The table below lists the band gaps of 17 crystals that contain germanium, as I calculated them with LDA in GPAW 26.7.0 with local orbitals. The crystal structures come from an earlier relaxation with PBEsol. Unlike the other columns, the mean atomic mass comes from the formula, not from the calculations.

```
crystal	band gap (eV)	mean atomic mass (u)
Cu3AuGe4 (P2/m)	0.00	84.77
FeGe2Te2Se (P3m1)	0.00	89.21
MgGeSe3 (R-3)	0.00	66.77
YTiGe (P4/nmm)	0.00	69.80
Si8Ge3C5 (I-4m2)	0.00	31.41
GePbO4 (Cmmm)	0.00	57.30
Ge2PbTe2Se (P3m1)	0.51	114.44
SiGe (zinc blende)	0.56	50.36
MgGeS3 (R-3)	0.80	38.62
Ge3SnO8 (C2/m)	0.93	38.72
SiGeSn2O8 (Cmm2)	1.19	38.84
SiGe2SnO8 (P-1)	1.52	35.00
Cd2SiGeO6 (R3)	1.91	42.15
Si2GeSnO8 (P-1)	2.22	31.29
Zr2SiGeO8 (Cmm2)	2.27	34.26
Hf2SiGeO8 (Cmm2)	2.46	48.81
Si2GeO6 (C2)	4.75	24.98
```

In mean atomic mass, Si8Ge3C5 and Si2GeSnO8 are almost equal, at 31.41 u and 31.29 u. In band gap they are not, at 0.00 eV and 2.22 eV. As a rule, the band gap falls as the mean atomic mass rises in this table, though not in every case. One deviation concerns Hf2SiGeO8 and Si8Ge3C5: with 48.81 u against 31.41 u, Hf2SiGeO8 has the higher mean atomic mass, yet its band gap, 2.46 eV, is larger than the 0.00 eV of Si8Ge3C5. Ge2PbTe2Se and MgGeSe3 also go against the tendency: Ge2PbTe2Se has the higher mean atomic mass (114.44 u against 66.77 u), yet its band gap is larger than that of MgGeSe3 (0.51 eV against 0.00 eV). Separating out the 9 crystals that contain oxygen gives a mean band gap of 1.92 eV for them and 0.23 eV for the rest.

Band gaps calculated with LDA are usually smaller than measured ones.